Calculated formation energy, lattice parameter a and density are given for 8 crystals of space group Pmm2 that contain carbon. The calculations used LDA and were run in CP2K. Not all of these crystals are known to be obtainable, and calculations of this kind cannot settle this. Some exist only on paper.

| crystal | formation energy (eV/atom) | a (Å) | density (g/cm³) |
|---|---|---|---|
| Si2GeC | 0.39 | 3.407 | 3.910 |
| GeSn2C | 0.68 | 3.288 | 6.613 |
| Si4GeC3 | 0.34 | 2.786 | 3.498 |
| GeSn3C4 | 0.78 | 2.649 | 6.656 |
| MgInP2C2 | 0.36 | 2.573 | 3.748 |
| Si3GeC4 | 0.44 | 2.570 | 3.931 |
| MgGaP2C2 | 0.26 | 2.565 | 2.978 |
| MgZnP2C2 | 0.27 | 2.561 | 3.027 |

In this set the formation energy and the density rank the crystals in the same sequence, with no exceptions. At the upper end of the formation energy range is GeSn3C4 with 0.78 eV/atom. At the lower end is MgGaP2C2 with 0.26 eV/atom. The mean formation energy is 0.53 eV/atom over the 5 crystals that contain germanium and 0.30 eV/atom over all other entries.